This entry records change in volume per atom and distance to the site's neighbours for 17 point defects in crystals that contain silver. None of the values are measured: each comes from a PBEsol calculation in GPAW 26.7.0.

| crystal | crystal structure | defect | change in volume (%) | mean distance to neighbours (Å) |
|---|---|---|---|---|
| Al6Ag | C2/m | Mg-doped, cell of 28 atoms | 0.68 | 2.88 |
| AgGaS2 | I-42d | 12.5% Cd | 1.84 | 2.55 |
| Ag2Pt3 | C2/m | 25% Cd | 1.13 | 2.82 |
| GaAgSe2 | I-42d | 25% Sb | 4.67 | 2.63 |
| SrAg2 | Imma | Hf-doped, cell of 24 atoms | -3.38 | 3.40 |
| CuAg5Ge2 | Pmm2 | 25% Zn | -1.37 | 2.79 |
| CsIn2Ag2As3 | P-4m2 | 25% Sn, −0.75% biaxial strain in the (001) plane | 0.59 | 3.00 |
| Ag2Te | P2_1/c | 12.5% Pb | 6.66 | 3.18 |
| ZrCu4Ag | F-43m | Ta-doped, cell of 24 atoms | -1.16 | 2.86 |
| AgPTeS | Cc | 25% As | -3.59 | 2.37 |
| Al5Ag | C2/m | Sn-doped, cell of 36 atoms | 1.65 | 2.94 |
| Li2Ag3Au3 | P-6m2 | 25% Ga | 0.63 | 2.84 |
| Zr3Ag | P4/mmm | 16.7% Sc, −1% biaxial strain in the (001) plane | 0.66 | 3.07 |
| AlAgS2 | P3m1 | 25% P | -0.55 | 2.56 |
| Sr2AgPtAs2 | P-6m2 | Mg-doped, cell of 24 atoms | 0.58 | 2.51 |
| AgAu | WC type | 12.5% Cd | 0.58 | 2.89 |
| Ag | fcc | 12.5% Pd | -1.85 | 2.85 |

No obvious pattern links the distance to the site's neighbours of these crystals to their change in volume per atom. For distance to the site's neighbours, the extremes are Hf-doped SrAg2 at 3.40 Å and AgPTeS with 25% As at 2.37 Å, the former being the largest and the latter the smallest in the set. Of the crystals listed, 3 contain sulfur. Their mean distance to the site's neighbours is 2.49 Å, whilst the others come to 2.90 Å.